Minimum direct gap, electron affinity and ionisation energy in films that contain aluminium from calculations

I calculated the minimum direct gap, electron affinity and ionisation energy of 15 films that contain aluminium with PBEsol. The program used was VASP. The results are collected in the table. The crystal structures had been relaxed with PBE before these calculations.

```
crystal            crystal structure    film  minimum direct gap (eV)  electron affinity (eV)  ionisation energy (eV)
KAlMo2O8(10-10)                P-3m1   9.7 Å                    0.734                   5.777                     6.4
AlInS3(11-20)                    R3c   6.4 Å                    1.169                   4.981                     6.1
Al2GaIn2P5(11-20)                R3m   6.0 Å                    0.657                   4.875                     5.5
AlInCdO4(11-20)                  R3m   8.4 Å                    1.138                   4.797                     5.9
Al2AsP(010)                       Cm   9.9 Å                    1.105                   4.672                     5.5
AlAs(110)                zinc blende  10.1 Å                    1.259                   4.601                     5.4
Al2SbAs(11-20)                   R3m  10.6 Å                    1.021                   4.502                     5.0
AlP(110)                 zinc blende   7.8 Å                    1.767                   4.425                     5.8
AlGaO3(100)                     C2/m  20.9 Å                    2.692                   4.319                     7.0
Al2O3(10-11)                    R-3c   7.9 Å                    3.609                   3.816                     7.4
AlBPN(11-20)                    P3m1   6.3 Å                    1.836                   3.483                     5.3
AlBiO3(11-20)                    R3c  10.8 Å                    2.420                   3.468                     5.8
AlN(10-10)                  wurtzite  13.5 Å                    2.765                   3.037                     5.7
ScAlO3(001)                     C2/m  19.2 Å                    3.983                   2.294                     6.1
ScAlN2(11-20)                   P3m1  10.0 Å                    2.252                   2.103                     4.3
```

The columns for electron affinity and minimum direct gap show a trend. The minimum direct gap mostly decreases as the electron affinity increases. Comparing Al2O3(10-11) and ScAlN2(11-20) shows an exception. The electron affinity is larger for Al2O3(10-11) (3.816 eV) than for ScAlN2(11-20) (2.103 eV). The minimum direct gap, however, is larger for Al2O3(10-11) (3.609 eV) than for ScAlN2(11-20) (2.252 eV). The table spans values of the minimum direct gap from 0.657 eV to 3.983 eV. The top value is found for ScAlO3(001). The bottom value is found for Al2GaIn2P5(11-20). Of the crystals in the table, 3 contain indium. Their mean minimum direct gap is 0.988 eV. The mean minimum direct gap of all others is 2.120 eV.